For 9 films with (11-20) faces, the band gap and surface energy were calculated with PBE in the unnamed code, and the results are collected in the following table.

| crystal | crystal structure | film | band gap (eV) | surface energy (J/m²) |
|---|---|---|---|---|
| FePd(11-20) | R-3m | 6.8 Å | 0.00 | 1.673 |
| Ga3InSb4(11-20) | R3m | 4.5 Å | 0.97 | 0.315 |
| WN(11-20) | WC type | 14.3 Å | 0.00 | 1.658 |
| SnC(11-20) | P3m1 | 7.2 Å | 0.00 | 0.708 |
| NbN(11-20) | WC type | 13.3 Å | 0.00 | 2.846 |
| Ti3WC4(11-20) | R-3m | 6.1 Å | 0.00 | 3.232 |
| Ba2AuPtAs2(11-20) | P-6m2 | 4.5 Å | 0.00 | 0.562 |
| TiTaC2(11-20) | R-3m | 4.7 Å | 0.00 | 3.645 |
| NaHClF(11-20) | R3m | 4.1 Å | 5.30 | 0.084 |

- The highest surface energy in the table is found for TiTaC2(11-20) (3.645 J/m²), and the lowest surface energy for NaHClF(11-20) (0.084 J/m²).
- A tendency is seen for the band gap to decrease as the surface energy increases: crystals with a higher surface energy mostly show a smaller band gap.
- When the 3 crystals that contain carbon are taken separately, their surface energies average 2.528 J/m². The other crystals average 1.190 J/m².